## Films with (110) faces: mean nearest-neighbour distance, density of states near the Fermi level, work function and surface energy

Below are the mean nearest-neighbour distance, density of states near the Fermi level, work function and surface energy of 9 films with (110) faces. All values come from r2SCAN calculations run in the unnamed code.

```
crystal          crystal structure    film  mean nearest-neighbour distance (Å)  DOS within 0.2 eV of the Fermi level (states/eV per atom)  work function (eV)  surface energy (J/m²)
Ra(110)                        bcc  10.7 Å                                4.499                                                        1.0                2.30                  0.270
ZrTiN2(110)                 P4/mmm  11.0 Å                                2.162                                                        0.4                2.30                  1.452
ZrN(110)                 rock salt  19.3 Å                                2.244                                                        0.4                2.78                  2.797
Zr2AsN(110)                 P4/mmm  10.1 Å                                2.296                                                        0.4                3.72                 -0.257
ZrAg5(110)                  P4/mmm   8.3 Å                                2.870                                                        0.6                3.95                  1.196
HfTiSi2Ge2(110)               F222  10.7 Å                                2.555                                                        0.4                4.06                  1.902
Nb8Au(110)                  I4/mmm   6.8 Å                                2.786                                                        1.2                4.52                  2.666
Mo(110)                        bcc  15.5 Å                                2.681                                                        0.7                4.57                  2.995
NiSi2(110)                fluorite  11.4 Å                                2.293                                                        0.2                4.64                  1.215
```

- At 1.2 states/eV per atom, the density of states near the Fermi level of Nb8Au(110) is the highest in the table. The lowest is that of NiSi2(110), at 0.2 states/eV per atom.
- Crystals with a larger mean nearest-neighbour distance mostly have a higher density of states near the Fermi level as well.
- NiSi2(110) departs from this pattern relative to ZrTiN2(110). Its mean nearest-neighbour distance is larger, 2.293 Å against 2.162 Å, while its density of states near the Fermi level is lower, 0.2 states/eV per atom against 0.4 states/eV per atom.
- Averaged over the 3 crystals that contain nitrogen, the density of states near the Fermi level is 0.4 states/eV per atom. For the rest it is 0.7 states/eV per atom.